## Results for crystals of four elements: band gap, formation energy and effective electron mass

For 14 crystals of four elements, I calculated the band gap, formation energy and effective electron mass with r2SCAN as implemented in VASP 6.6.1. The results are collected in the following table. The mean atomic mass in the table is not a result of the calculations but follows directly from the chemical formula.

```json
[
  {"crystal": "ZnCd2HgS4", "structure": "Pc", "band gap (eV)": 1.11, "formation energy (eV/atom)": -0.679, "electron mass (mₑ)": 0.13, "mean atomic mass (u)": 77},
  {"crystal": "ZnBeSn2As4", "structure": "I-42m", "band gap (eV)": 0.47, "formation energy (eV/atom)": -0.258, "electron mass (mₑ)": 0.13, "mean atomic mass (u)": 76},
  {"crystal": "YGaIn2N4", "structure": "Pm", "band gap (eV)": 1.03, "formation energy (eV/atom)": -0.620, "electron mass (mₑ)": 0.14, "mean atomic mass (u)": 56},
  {"crystal": "Cd2GeSn2O8", "structure": "C2/m", "band gap (eV)": 1.31, "formation energy (eV/atom)": -1.573, "electron mass (mₑ)": 0.22, "mean atomic mass (u)": 51},
  {"crystal": "YSc2AlN4", "structure": "I4/mmm", "band gap (eV)": 0.77, "formation energy (eV/atom)": -1.796, "electron mass (mₑ)": 0.30, "mean atomic mass (u)": 33},
  {"crystal": "YSc7In4N12", "structure": "I4mm", "band gap (eV)": 0.77, "formation energy (eV/atom)": -1.395, "electron mass (mₑ)": 0.30, "mean atomic mass (u)": 43},
  {"crystal": "Y2AlGa3N6", "structure": "Cm", "band gap (eV)": 2.07, "formation energy (eV/atom)": -1.084, "electron mass (mₑ)": 0.30, "mean atomic mass (u)": 42},
  {"crystal": "LiScPb2O6", "structure": "P-31m", "band gap (eV)": 1.87, "formation energy (eV/atom)": -1.801, "electron mass (mₑ)": 0.34, "mean atomic mass (u)": 56},
  {"crystal": "Hf2Al3C2N3", "structure": "Imm2", "band gap (eV)": 0.49, "formation energy (eV/atom)": -1.105, "electron mass (mₑ)": 0.37, "mean atomic mass (u)": 50},
  {"crystal": "ZnAgPO4", "structure": "I-4", "band gap (eV)": 2.13, "formation energy (eV/atom)": -1.814, "electron mass (mₑ)": 0.45, "mean atomic mass (u)": 38},
  {"crystal": "Ba3ZrHf2O9", "structure": "P4/mmm", "band gap (eV)": 3.86, "formation energy (eV/atom)": -3.720, "electron mass (mₑ)": 0.54, "mean atomic mass (u)": 67},
  {"crystal": "CaSc2HfO6", "structure": "P4/mmm", "band gap (eV)": 2.02, "formation energy (eV/atom)": -3.072, "electron mass (mₑ)": 0.69, "mean atomic mass (u)": 40},
  {"crystal": "La3ScAl4O12", "structure": "Im-3m", "band gap (eV)": 2.80, "formation energy (eV/atom)": -3.554, "electron mass (mₑ)": 0.96, "mean atomic mass (u)": 38},
  {"crystal": "La2LuY3O9", "structure": "P3m1", "band gap (eV)": 4.56, "formation energy (eV/atom)": -3.796, "electron mass (mₑ)": 1.08, "mean atomic mass (u)": 58}
]
```

Of the crystals in the table, La2LuY3O9 has the largest band gap (4.56 eV) and ZnBeSn2As4 the smallest (0.47 eV). In general, the formation energy is lower where the band gap is larger, though not in every case. For Y2AlGa3N6 and YSc2AlN4, the trend is reversed: Y2AlGa3N6 has the larger band gap of the two (2.07 eV and 0.77 eV), but the formation energy of Y2AlGa3N6 (-1.084 eV/atom) is higher than that of YSc2AlN4 (-1.796 eV/atom).